Poisson's ratio, transverse speed of sound and Young's modulus of crystals that contain arsenic

The values of Poisson's ratio, transverse speed of sound and Young's modulus shown here for 8 crystals that contain arsenic were obtained from calculations with PBE, run in the unnamed plane-wave code.

| crystal | Poisson's ratio | transverse speed of sound (km/s) | Young's modulus (GPa) |
|---|---|---|---|
| Al6SbAs3P2 (Cm) | 0.262 | 3.39 | 97 |
| AlGaBAs3 (P3m1) | 0.234 | 3.28 | 120 |
| Ta4As3P (C2) | 0.259 | 2.98 | 264 |
| Ga3AlAs4 (P-4m2) | 0.234 | 2.94 | 100 |
| Al3In3SbAs2P3 (Pm) | 0.268 | 2.75 | 82 |
| Ga4Sb2AsP (Pm) | 0.237 | 2.62 | 85 |
| Ga2SbAs (Pmc2_1) | 0.239 | 2.50 | 80 |
| GaAuAsCl (I2_12_12_1) | 0.301 | 1.56 | 35 |

Among these crystals, Ta4As3P has the highest Young's modulus, 264 GPa, and GaAuAsCl has the lowest, 35 GPa. As a rule, though not without exceptions, the Young's modulus is higher for crystals whose transverse speed of sound is higher. The comparison of Al6SbAs3P2 with Ta4As3P runs against the tendency: the transverse speed of sound of Al6SbAs3P2 is higher (3.39 km/s against 2.98 km/s), whereas its Young's modulus is lower (97 GPa against 264 GPa). Of the crystals in the table, 5 contain gallium. Their mean Young's modulus is 84 GPa, against 148 GPa for the others.